Computed maximum zone-centre phonon frequency without LO shift, Young's modulus and minimum optical phonon frequency for a set of crystals of space group Pmm2 that contain nickel

Calculated values (SevenNet-0, SevenNet) of the maximum zone-centre phonon frequency without LO shift, Young's modulus and minimum optical phonon frequency for 14 crystals of space group Pmm2 that contain nickel follow. The mean atomic mass is not a calculated result. It follows from the formula.

```
crystal      max. phonon at Γ, no LO shift (cm⁻¹)  mean atomic mass (u)  Young's modulus (GPa)  min. optical phonon at Γ (cm⁻¹)
Fe2Ni2AuPt3                                 197.5                 126.4                 141.86                               44
MnFe2Ni2Pt3                                 198.8                 108.7                 115.26                               42
CoNi2Pt                                     253.5                  92.8                 190.55                               99
Ni3Ag3Sn2                                   215.1                  92.1                  54.06                               42
FeNi2Pt                                     232.0                  92.1                 135.01                               83
NiIrSi2                                     365.9                  76.8                 157.81                              110
NiCu5Sn2                                    209.4                  76.7                  64.55                               68
Ni3Cu3Sn2                                   216.4                  75.5                  75.69                               78
Fe3Co4Ni4Pt                                 249.4                  69.4                 136.75                               67
CoNi2Cu                                     245.6                  60.0                 159.79                              110
MnFeCo2Ni4                                  271.4                  57.9                 151.13                              115
VMnNi6                                      292.1                  57.3                 174.89                              134
Al6Ni3Rh2Ru                                 375.9                  53.7                 109.78                               91
Al6CoNi3Rh2                                 359.0                  50.2                  96.09                               91
```

Where the maximum zone-centre phonon frequency without LO shift is higher, the minimum optical phonon frequency is mostly higher too. An exception: Al6Ni3Rh2Ru, with maximum zone-centre phonon frequency without LO shift 375.9 cm⁻¹, has a minimum optical phonon frequency of 91 cm⁻¹, while MnFeCo2Ni4, with maximum zone-centre phonon frequency without LO shift 271.4 cm⁻¹, has 115 cm⁻¹. So Al6Ni3Rh2Ru has the higher maximum zone-centre phonon frequency without LO shift, but its minimum optical phonon frequency is lower. Averaged over the 3 crystals that contain tin, the maximum zone-centre phonon frequency without LO shift is 213.6 cm⁻¹. For the remaining crystals it is 276.5 cm⁻¹.